### Table of minimum direct gap, effective electron mass and effective hole mass for crystals of three elements

For 9 crystals of three elements, the minimum direct gap, effective electron mass and effective hole mass were calculated with optB86b-vdW using VASP. The values are given below. Prior to these calculations, the geometries were relaxed using another method, PBEsol. The mean atomic mass in the table is not a result of the calculations but follows directly from the formula.

\begin{tabular}{lrrrr}
\hline
crystal & minimum direct gap (eV) & electron mass (mₑ) & mean atomic mass (u) & hole mass (mₑ) \\
\hline
AlInS3 (R-3c) & 1.3 & 0.13 & 48 & 0.335 \\
ScInN2 (I4\_1/amd) & 1.8 & 0.21 & 47 & 0.533 \\
Tl3Br2Cl (P-6m2) & 1.8 & 0.25 & 135 & 0.349 \\
AlInO3 (R-3c) & 2.3 & 0.29 & 38 & 1.777 \\
InBiO3 (C2/m) & 2.0 & 0.30 & 74 & 0.951 \\
Ge2N2O (Cc) & 2.7 & 0.31 & 38 & 1.880 \\
Mg5Zn2O7 (C2/m) & 3.5 & 0.32 & 26 & 1.587 \\
Mg2GeO4 (P-3m1) & 3.5 & 0.38 & 26 & 5.715 \\
YGaN2 (R-3m) & 2.0 & 0.42 & 47 & 0.697 \\
\hline
\end{tabular}

In terms of effective hole mass, Mg2GeO4 comes out on top with 5.715 mₑ, and AlInS3 at the bottom with 0.335 mₑ. On the whole, minimum direct gap increases along with effective hole mass: where the effective hole mass is larger, the minimum direct gap is usually larger too. Exceptions exist, such as Ge2N2O compared with Mg5Zn2O7. The effective hole mass of Ge2N2O (1.880 mₑ) is larger than that of Mg5Zn2O7 (1.587 mₑ), but its minimum direct gap (2.7 eV) is smaller than 3.5 eV. A mean effective hole mass of 2.382 mₑ is obtained for the 5 crystals that contain oxygen, compared with 0.478 mₑ for the others.